The following table summarizes the ionisation energy, electron affinity, surface energy and band gap calculated for 10 films with (100) faces that contain oxygen, where every calculation used r2SCAN in VASP.

| crystal | crystal structure | film | ionisation energy (eV) | electron affinity (eV) | surface energy (J/m²) | band gap (eV) |
|---|---|---|---|---|---|---|
| BaSrCa2Sb2O(100) | I4mm | 4.8 Å | 2.4 | 1.45 | 0.741 | 1.0 |
| Ba2Sr2P2O(100) | I4/mmm | 4.8 Å | 2.3 | 1.35 | 0.598 | 0.9 |
| SiO2(100) | P4_12_12 | 7.6 Å | 8.3 | 1.79 | 0.653 | 6.5 |
| CsRbO2(100) | Imm2 | 10.5 Å | 2.0 | 0.65 | 0.422 | 1.4 |
| SiGeO4(100) | Cmmm | 15.2 Å | 8.3 | 4.79 | 1.408 | 3.6 |
| TiWO5(100) | Pmn2_1 | 9.4 Å | 6.8 | 5.34 | 0.854 | 1.5 |
| HfO2(100) | rutile | 12.0 Å | 8.0 | 3.42 | 1.539 | 4.6 |
| ZrHf3O8(100) | Cmmm | 10.3 Å | 7.3 | 4.17 | 1.356 | 3.1 |
| Ga2O3(100) | C2/m | 6.0 Å | 7.4 | 4.50 | 0.638 | 2.9 |
| SrHfO3(100) | Pnma | 11.6 Å | 6.0 | 1.83 | 1.488 | 4.2 |

Across the table, the ionisation energy generally follows the band gap: where the band gap is larger, the ionisation energy is usually higher too. Not all pairs follow the trend. For SrHfO3(100), the band gap is larger than for Ga2O3(100) (4.2 eV against 2.9 eV), while the ionisation energy of SrHfO3(100) (6.0 eV) is lower than that of Ga2O3(100) (7.4 eV). Among the crystals in the table, SiO2(100) has the largest band gap (6.5 eV), whereas Ba2Sr2P2O(100) has the smallest (0.9 eV).